Calculated density of states near the Fermi level, work function and mean nearest-neighbour distance for films with (100) faces that contain arsenic

For 11 films with (100) faces that contain arsenic, the density of states near the Fermi level, work function and mean nearest-neighbour distance were obtained from PBEsol calculations carried out in the unnamed code, and the results are compiled below.

```
crystal,crystal structure,film,DOS within 0.2 eV of the Fermi level (states/eV per atom),work function (eV),mean nearest-neighbour distance (Å)
Ni4BiAs3(100),Imm2,9.2 Å,0.461,4.708,2.34
ZrPd7As2(100),I4/mmm,8.1 Å,0.488,4.583,2.53
ScPd7As2(100),I4/mmm,6.0 Å,0.494,4.458,2.51
SrNiAgAs2(100),I-4m2,6.4 Å,0.496,3.867,2.58
Nb3Si3SnAs2(100),–,"10 Å, Sn at the surface",0.501,4.471,2.58
KMnCoAs2(100),I-4m2,5.7 Å,0.504,3.342,2.50
Fe2As3P(100),–,"10 Å, P at the surface",0.510,4.884,2.24
La5As4P(100),Immm,6.5 Å,0.549,3.343,2.97
SrRu2As2(100),I4/mmm,6.2 Å,0.593,4.008,2.56
GaNiPdAs(100),Pmn2_1,5.2 Å,0.595,4.604,2.36
NiRhAs(100),P4/nmm,7.1 Å,0.599,4.892,2.35
```

For the crystals considered here, density of states near the Fermi level and work function vary largely independently of each other. Among the crystals listed, NiRhAs(100) exhibits the highest density of states near the Fermi level, at 0.599 states/eV per atom, while Ni4BiAs3(100) exhibits the lowest, at 0.461 states/eV per atom.